We start from a table of 11 crystals that contain bismuth. The columns give the density of states near the Fermi level, volume per atom and formation energy, which were obtained from PBEsol calculations run in GPAW. The mean atomic mass is not a result of the calculations. It follows directly from the chemical formula.

<table>
<tr><th>crystal</th><th>DOS within 0.2 eV of the Fermi level (states/eV per atom)</th><th>mean atomic mass (u)</th><th>volume per atom (Å³)</th><th>formation energy (eV/atom)</th></tr>
<tr><td>ScFe2BiO6 (R3)</td><td>0.511</td><td>46</td><td>10.994</td><td>-1.764</td></tr>
<tr><td>Fe2BiAsO6 (R3)</td><td>0.416</td><td>49</td><td>11.763</td><td>-1.157</td></tr>
<tr><td>Na3Bi2 (C2/c)</td><td>0.293</td><td>97</td><td>29.864</td><td>-0.312</td></tr>
<tr><td>BaBiS2Br (I4mm)</td><td>0.228</td><td>98</td><td>31.359</td><td>-1.146</td></tr>
<tr><td>MgPdBi (half-Heusler)</td><td>0.380</td><td>113</td><td>22.155</td><td>-0.495</td></tr>
<tr><td>VMnBi2Br2 (Pm)</td><td>0.675</td><td>114</td><td>25.180</td><td>-0.150</td></tr>
<tr><td>SnBiF (P-6m2)</td><td>0.495</td><td>116</td><td>21.399</td><td>-0.780</td></tr>
<tr><td>NiCu2Ag3Bi2 (R3m)</td><td>0.315</td><td>116</td><td>17.404</td><td>0.200</td></tr>
<tr><td>Cd2BiCl (R3m)</td><td>0.212</td><td>117</td><td>33.718</td><td>-0.181</td></tr>
<tr><td>In2AuBiSe2 (I-4m2)</td><td>0.162</td><td>132</td><td>30.433</td><td>-0.111</td></tr>
<tr><td>MgPbBi2 (P4/mmm)</td><td>0.498</td><td>162</td><td>28.204</td><td>-0.051</td></tr>
</table>

Reading down the formation energy column, NiCu2Ag3Bi2 has the highest value at 0.200 eV/atom, and ScFe2BiO6 has the lowest at -1.764 eV/atom. There is a clear tendency here: where the mean atomic mass is higher, the formation energy is usually higher too.

An exception appears with SnBiF and Na3Bi2. Although SnBiF has the higher mean atomic mass (116 u against 97 u), its formation energy of -0.780 eV/atom is lower than the -0.312 eV/atom of Na3Bi2. A further exception is found with In2AuBiSe2 and NiCu2Ag3Bi2. Of the two, In2AuBiSe2 has the higher mean atomic mass, 132 u compared with 116 u for NiCu2Ag3Bi2, but its formation energy is lower, at -0.111 eV/atom against 0.200 eV/atom. Na3Bi2 and BaBiS2Br have almost equal mean atomic mass, 97 u and 98 u. Their formation energy, however, is quite different, -0.312 eV/atom for Na3Bi2 and -1.146 eV/atom for BaBiS2Br.